## Calculated Debye temperature, shear modulus and mean nearest-neighbour distance of crystals that contain indium

Values: Debye temperature, shear modulus and mean nearest-neighbour distance of 10 crystals that contain indium, obtained from MACE-MPA-0 calculations run in MACE.

```
crystal       structure  elastic Debye temperature (K)  shear modulus (GPa)  mean nearest-neighbour distance (Å)
Zn2Al3InO8         R-3m                         611.72                   83                                1.969
Sc3InC            Pm-3m                         521.25                   83                                2.458
Sr2TaInO6        P4/mmm                         457.62                   74                                2.170
AlGaIn2N4         P-42m                         456.58                   63                                1.990
Ti3InO6              R3                         482.67                   55                                1.999
YAlIn2N4            I-4                         396.21                   48                                2.035
ZnGa2In2CdO8         Pm                         391.21                   47                                2.034
In2SbP             P3m1                         208.45                   20                                2.648
Ta4InTe4Se4       F-43m                         163.57                   17                                2.626
Mg2In2HgSn           Pm                         112.71                    6                                3.100
```

In most pairs of crystals, the one with the higher shear modulus also has the higher Debye temperature. Compare Sr2TaInO6 and Ti3InO6: the shear modulus is 74 GPa against 55 GPa, so higher for Sr2TaInO6, but the Debye temperature of Sr2TaInO6, 457.62 K, is lower than the 482.67 K of Ti3InO6.

Averaged over the 4 crystals that contain oxygen, the Debye temperature is 485.81 K, against 309.80 K for the remainder. The Debye temperature is highest for Zn2Al3InO8, at 611.72 K, and lowest for Mg2In2HgSn, at 112.71 K.